In this section we compare 10 crystals of three elements. With LDA in FLEUR MaX-R8.1, we calculate their densities of states near the Fermi level, which the table lists. Before these calculations, we relax the crystal structures with r2SCAN. The mean atomic mass does not come from the calculations. It follows directly from the chemical formula.

| crystal | DOS within 0.2 eV of the Fermi level (states/eV per atom) | mean atomic mass (u) |
|---|---|---|
| W3Mo2C5 (P-6m2) | 0.183 | 80 |
| Nb2AsC (P6_3/mmc) | 0.355 | 68 |
| Ni4Si3Ge (R3) | 0.351 | 49 |
| VMoN2 (P-6m2) | 0.534 | 44 |
| Cd4SnTe5 (R-3m) | 0.224 | 121 |
| Ta2NbN3 (P-6) | 0.115 | 83 |
| VAlFe2 (Heusler) | 0.124 | 47 |
| LiAuSb (P4/nmm) | 0.496 | 109 |
| ZrTi3Si4 (Pm) | 0.323 | 43 |
| MnNi4Ge3 (Im-3m) | 0.686 | 63 |

Of all the crystals here, MnNi4Ge3 shows the highest density of states near the Fermi level, at 0.686 states/eV per atom, while Ta2NbN3 shows the lowest density of states near the Fermi level, at 0.115 states/eV per atom. In this table, the density of states near the Fermi level and the mean atomic mass show no clear relation.